The following table gives calculated values of shear modulus and transverse speed of sound for 8 crystals of space group Cm. All calculations used SevenNet-l3i5 and were run in SevenNet.

\begin{tabular}{lrr}
\hline
crystal & shear modulus (GPa) & transverse speed of sound (km/s) \\
\hline
Y4AlGaN6 & 37.6 & 2.82 \\
CaZn4CdO6 & 26.8 & 2.31 \\
ZnHgS2 & 18.9 & 1.80 \\
W3Ge2SnO15 & 65.4 & 3.11 \\
W2MoC3 & 175.0 & 3.66 \\
LaTi2SbO6 & 47.3 & 2.86 \\
MgCuO2 & 20.5 & 2.21 \\
Sn4Se5S3 & 15.1 & 1.75 \\
\hline
\end{tabular}

The shear modulus and the transverse speed of sound place the crystals in the same sequence, without a single exception. The shear modulus is highest for W2MoC3 and lowest for Sn4Se5S3, at 175.0 GPa and 15.1 GPa respectively. Whether every crystal in the list can be made is not decided by such calculations. Some of them are purely hypothetical.